For 14 crystals of space group R3, we calculated the volume per atom and elastic constant C11 with SevenNet-0, using SevenNet. The results are collected in the following table.

| crystal | volume per atom (Å³) | C11 (GPa) |
|---|---|---|
| LaYSc2O6 | 14.9 | 243 |
| Ga5InSb6 | 31.1 | 59 |
| Li2NbAsO6 | 10.9 | 193 |
| Al2GeSnO6 | 10.5 | 281 |
| Na2TaNbO6 | 12.4 | 199 |
| Ga5InP6 | 21.7 | 113 |
| TaWMoN3 | 10.7 | 452 |
| MgHfZnSnO6 | 11.7 | 273 |
| Ga5InAs6 | 24.7 | 86 |
| Li2TaPO6 | 9.1 | 301 |
| Sc2TiBiO6 | 12.8 | 217 |
| NbAgWO6 | 13.5 | 145 |
| Ti2GaCuO6 | 10.6 | 290 |
| KLiNb2O6 | 13.2 | 95 |

The highest elastic constant C11 in the table belongs to TaWMoN3, with 452 GPa, and the lowest to Ga5InSb6, with 59 GPa. In most cases, the crystal with the larger volume per atom has the lower elastic constant C11. LaYSc2O6 and Li2NbAsO6 go against this tendency. With a volume per atom of 14.9 Å³, LaYSc2O6 is above Li2NbAsO6 (10.9 Å³), while the elastic constant C11 of LaYSc2O6, 243 GPa, is higher than that of Li2NbAsO6, 193 GPa.